Calculations with PBE in VASP supplied the refractive index and maximum zone-centre phonon frequency without LO shift shown below for 11 crystals that contain oxygen.

```
crystal            long-wavelength refractive index  max. phonon at Γ, no LO shift (cm⁻¹)
Na2CO3 (C2/m)                                  1.52                               1404.83
Nb2O5 (C2/m)                                   2.05                                933.12
Sr2HfGeO6 (Fm-3m)                              2.08                                805.47
LiScN2O7 (C2)                                  2.09                               1080.33
LaLuO3 (P3m1)                                  2.12                                511.66
Zr2HfSiO8 (Cmm2)                               2.19                                789.77
LaScO3 (P3m1)                                  2.23                                565.50
TiSn3O8 (I-42m)                                2.41                                687.71
TiGeO4 (P-42_1m)                               2.50                                773.39
MgSnO2 (P4/nmm)                                2.51                                540.13
AgBiO2 (P6_3/mmc)                              2.54                                568.73
```

A higher maximum zone-centre phonon frequency without LO shift generally goes with a lower refractive index in this table, with some exceptions. One exception is TiGeO4: its maximum zone-centre phonon frequency without LO shift of 773.39 cm⁻¹ is higher than the 511.66 cm⁻¹ of LaLuO3, but its refractive index, 2.50, is higher than that of LaLuO3, 2.12. No crystal in the table exceeds the maximum zone-centre phonon frequency without LO shift of Na2CO3, which is 1404.83 cm⁻¹, and none falls below that of LaLuO3, which is 511.66 cm⁻¹.